For 11 phosphorus-doped crystals that contain sulfur we ran PET-OMat-S+D3(BJ) calculations in UPET 0.3.1. The table shows the resulting distance to the site's neighbours and change in volume per atom.

| crystal | crystal structure | defect | mean distance to neighbours (Å) | change in volume (%) |
|---|---|---|---|---|
| LaGaS2O | Pbcm | P-doped, cell of 40 atoms | 2.208 | 3.5 |
| Cd2HgS3 | I-4m2 | P-doped, cell of 30 atoms | 2.477 | 0.2 |
| ZrHfS4 | P-3m1 | P-doped, cell of 36 atoms | 2.574 | -0.2 |
| HfSn2SeS5 | P3m1 | P-doped, cell of 36 atoms | 2.587 | -0.3 |
| GaInSeS | P-6m2 | P-doped, cell of 32 atoms | 2.369 | -0.3 |
| WMoSe2S2 | P3m1 | P-doped, cell of 48 atoms | 2.448 | -0.4 |
| Mo2Se3S | P3m1 | P-doped, cell of 24 atoms | 2.440 | -0.6 |
| GaIn3Se3S | P3m1 | P-doped, cell of 32 atoms | 2.504 | -0.6 |
| Ga2SeS | P6_3mc | P-doped, −1.5% biaxial strain in the (0001) plane, cell of 32 atoms | 2.316 | -0.8 |
| W4Se5S3 | Cm | P-doped, cell of 24 atoms | 2.449 | -1.0 |
| SnSeS | P2_1/m | P-doped, cell of 24 atoms | 2.611 | -3.6 |

In this table there is no clear relation between distance to the site's neighbours and change in volume per atom. Averaged over the 4 crystals that contain gallium, the distance to the site's neighbours is 2.349 Å, compared with 2.512 Å for the rest. The largest distance to the site's neighbours in the table belongs to P-doped SnSeS (2.611 Å). The smallest distance to the site's neighbours belongs to P-doped LaGaS2O (2.208 Å).